## Status of the mean nearest-neighbour distance and density of states near the Fermi level calculations for crystals that contain tantalum

I have now computed mean nearest-neighbour distance and density of states near the Fermi level for 8 crystals that contain tantalum with WC, running Quantum ESPRESSO, and the results are collected in the following table. The mean atomic mass column is taken from the formulas and not from any of the runs.

```
crystal      structure  mean atomic mass (u)  mean nearest-neighbour distance (Å)  DOS within 0.2 eV of the Fermi level (states/eV per atom)
TiTa            P4/nmm                114.41                                2.802                                                      1.799
Ta3SiGe4         P-43m                107.68                                2.445                                                      0.672
TaNbN           P4/nmm                 95.95                                2.209                                                      0.552
TaC           P6_3/mmc                 96.48                                2.134                                                      0.421
Ta2Nb2CN          P3m1                 95.62                                2.169                                                      0.382
TaZn2      cubic Laves                103.90                                2.619                                                      0.377
TaFePb2O6       P4/mmm                 74.72                                2.107                                                      0.276
HfTaC2          P4/mmm                 95.87                                2.260                                                      0.268
```

I see a general tendency for a higher mean atomic mass to go with a higher density of states near the Fermi level. I note an exception in TaZn2 compared with TaNbN: its mean atomic mass is higher (103.90 u versus 95.95 u), while its density of states near the Fermi level is lower (0.377 states/eV per atom versus 0.552 states/eV per atom). Of the crystals in the table, TiTa has the highest density of states near the Fermi level (1.799 states/eV per atom) and HfTaC2 the lowest density of states near the Fermi level (0.268 states/eV per atom).